# Crystals that contain indium: elastic constant C11 and elastic constant C33

We compute the elastic constant C11 and elastic constant C33 of 12 crystals that contain indium with PET-OMAD-S, using UPET, and collect the results in the table. Unlike the other columns, the mean atomic mass depends only on the formula.

```
crystal               C11 (GPa)  mean atomic mass (u)  C33 (GPa)
Sc3In2N5 (I4/mmm)        376.19                    43     303.72
Sc6InB2Sb (P4/mmm)       188.20                    53     189.01
Ga3InP4 (P-4m2)          133.36                    56     109.53
AlIn4BP6 (P3m1)          101.09                    57     159.76
AlIn2AsP2 (P3m1)         111.91                    66     126.01
GaInSbP3 (P3m1)           88.15                    67      59.06
AlIn4AsP4 (R3m)          110.94                    69     122.22
AlIn2BiP2 (P3m1)          75.46                    88     100.28
In2SbP (R3m)              81.71                    96      93.13
AlIn4Sb3As2 (R3m)         80.03                   100      86.57
In5Sb3As2 (I-4m2)         79.51                   109      63.25
Ga4In4Bi4Sb3As (R3m)      65.78                   126      75.98
```

Where the elastic constant C33 is higher, the mean atomic mass is usually lower. In2SbP and GaInSbP3 run against this tendency: In2SbP has the higher elastic constant C33 of the two (93.13 GPa against 59.06 GPa), yet its mean atomic mass, 96 u, is higher than that of GaInSbP3, 67 u. Splitting the table, we find a mean elastic constant C33 of 94.50 GPa for the 6 crystals that contain antimony and of 153.59 GPa for all others. The elastic constant C33 ranges from 59.06 GPa for GaInSbP3 to 303.72 GPa for Sc3In2N5.